Listed are 10 crystals of four elements and their band gap, effective electron mass and formation energy. The calculations used PBE+D3(BJ) and were carried out in CP2K.

```
crystal     structure  band gap (eV)  electron mass (mₑ)  formation energy (eV/atom)
Ag2HgGeS4         I-4            0.4                0.07                      -0.301
Cd6Te3Se2S         Cm            0.5                0.06                      -0.458
SrZnAsI          Pmm2            0.9                0.21                      -0.728
K6IBrO2        P4/mmm            1.0                0.34                      -1.461
RbKSn2O3         R-3m            1.0                0.29                      -1.431
CaZnAsI          Pmm2            1.1                0.21                      -0.733
Bi4S4I3Cl          Pm            1.4                0.37                      -0.646
Bi4S4ICl3          Pm            1.5                0.42                      -0.711
SrLi4Se2F2     P4/mmm            1.5                0.52                      -1.893
SrAl2B2O7         R32            4.8                0.53                      -2.831
```

The effective electron mass mostly follows the band gap. A larger band gap usually comes with a larger effective electron mass. CaZnAsI and K6IBrO2 go against this. Although CaZnAsI has the larger band gap of the two (1.1 eV and 1.0 eV), its effective electron mass of 0.21 mₑ is smaller than the 0.34 mₑ of K6IBrO2. Of the crystals listed, 3 contain strontium. Their mean effective electron mass is 0.42 mₑ, while the remaining crystals average 0.25 mₑ.

Band gaps from PBE+D3(BJ) usually fall short of measured values.